This table holds calculated values of the volume per atom, elastic constant C44 and elastic constant C11 for 12 crystals that contain oxygen, obtained with PET-OMat-S+D3(BJ) in UPET 0.3.1.

| crystal | volume per atom (Å³) | C44 (GPa) | C11 (GPa) |
|---|---|---|---|
| AlHO2 (Pa-3) | 6.814 | 133.5 | 435.97 |
| V2Cd2O7 (Fd-3m) | 11.459 | 95.5 | 278.08 |
| La2O3 (P-3m1) | 16.197 | 59.7 | 207.38 |
| In2O3 (P-3m1) | 12.639 | 56.0 | 248.08 |
| ZnO (wurtzite) | 12.133 | 40.7 | 194.82 |
| V2WMoO10 (P-4) | 13.625 | 29.2 | 105.80 |
| CdO (zinc blende) | 16.706 | 27.6 | 107.95 |
| TaVMo2O11 (R3m) | 15.067 | 25.5 | 151.76 |
| Ba4Bi2O (I4/mmm) | 37.200 | 15.9 | 67.55 |
| K3Cr2CuO8 (P-3m1) | 14.632 | 15.3 | 88.07 |
| K3LiCr2O8 (P-3m1) | 14.844 | 11.5 | 61.17 |
| ZrMo2O8 (P-3m1) | 16.596 | 4.3 | 88.91 |

Where the elastic constant C44 is higher, the elastic constant C11 is mostly higher too. V2WMoO10 and TaVMo2O11 go against this tendency: V2WMoO10 has the higher elastic constant C44 (29.2 GPa against 25.5 GPa), yet its elastic constant C11 is lower (105.80 GPa against 151.76 GPa). The elastic constant C44 is highest for AlHO2, at 133.5 GPa, and lowest for ZrMo2O8, at 4.3 GPa. Whether every crystal in this list can be made remains open, since calculations like these do not address it. Some are known only on paper.